We report the maximum gap near the Fermi level and substitution energy of 11 zirconium-doped crystals, calculated at the PBE level with VASP.

\begin{tabular}{lrrrr}
\hline
crystal & crystal structure & defect & max. gap near the Fermi level (eV) & substitution energy (eV) \\
\hline
AlGaInN3 & Cm & Zr-doped, cell of 36 atoms & 1.45 & -2.34 \\
Ba2SrTi3O9 & P4mm & Zr-doped, cell of 30 atoms & 2.38 & -0.90 \\
TiO2 & Pbca & Zr-doped, cell of 48 atoms & 2.42 & -0.88 \\
TaNbN2 & Imm2 & Zr-doped, cell of 36 atoms & 0.43 & -0.24 \\
YSc2In2N5 & R3m & Zr-doped, cell of 40 atoms & 1.04 & 0.03 \\
HfSiO4 & Cmmm & Zr-doped, cell of 24 atoms & 1.71 & 0.52 \\
NaNbO3 & R3c & Zr-doped, cell of 30 atoms & 2.84 & 0.66 \\
Ta2O5 & Cmmm & Zr-doped, cell of 28 atoms & 2.33 & 0.67 \\
Al3InO6 & R3 & Zr-doped, cell of 40 atoms & 3.13 & 1.02 \\
Li2TaNbO6 & R-3 & Zr-doped, cell of 40 atoms & 2.76 & 1.44 \\
Al2O3 & C2/m & Zr-doped, cell of 30 atoms & 3.59 & 2.33 \\
\hline
\end{tabular}

In general, substitution energy and maximum gap near the Fermi level rise together in this set. An exception is Zr-doped YSc2In2N5, whose substitution energy of 0.03 eV exceeds that of Zr-doped Ba2SrTi3O9 (-0.90 eV), yet whose maximum gap near the Fermi level (1.04 eV) is smaller than that of Zr-doped Ba2SrTi3O9 (2.38 eV). A mean maximum gap near the Fermi level of 2.65 eV is found for the 8 crystals that contain oxygen. The remaining crystals average 0.97 eV.